**Crystals that contain lead: maximum atomic spin moment, volume per atom and formation energy from calculation**

The table below lists the maximum atomic spin moment, volume per atom and formation energy of 8 crystals that contain lead, all calculated with PBE in VASP 6.6.1.

| crystal | structure | max. spin moment of an atom (μB) | volume per atom (Å³) | formation energy (eV/atom) |
|---|---|---|---|---|
| Co2Ni2Pb3Sb9 | Cm | 0.0 | 24.8 | −0.07 |
| Sr3Ni8Pb3 | Pnnm | 0.0 | 19.9 | −0.05 |
| NiSnPb | I4_1/acd | 0.0 | 21.7 | −0.03 |
| Rb2KCoPb4 | Pmmn | 1.4 | 40.1 | 0.02 |
| BaFe3Pb6 | Cmcm | 2.5 | 26.6 | 0.11 |
| LaRu3Pb2 | P6/mmm | 0.4 | 21.5 | 0.24 |
| Mn2PbBi | Amm2 | 3.4 | 21.7 | 0.34 |
| K4Co7Pb2 | R-3m | 1.8 | 25.9 | 0.56 |

A mean maximum atomic spin moment of 0.0 μB is found for the 3 entries that contain nickel, while the remaining entries give 1.9 μB. There is a general tendency for the maximum atomic spin moment to be larger where the formation energy is higher. An exception is LaRu3Pb2: its formation energy (0.24 eV/atom) is higher than that of Rb2KCoPb4 (0.02 eV/atom), yet its maximum atomic spin moment, 0.4 μB, is smaller than that of Rb2KCoPb4 (1.4 μB).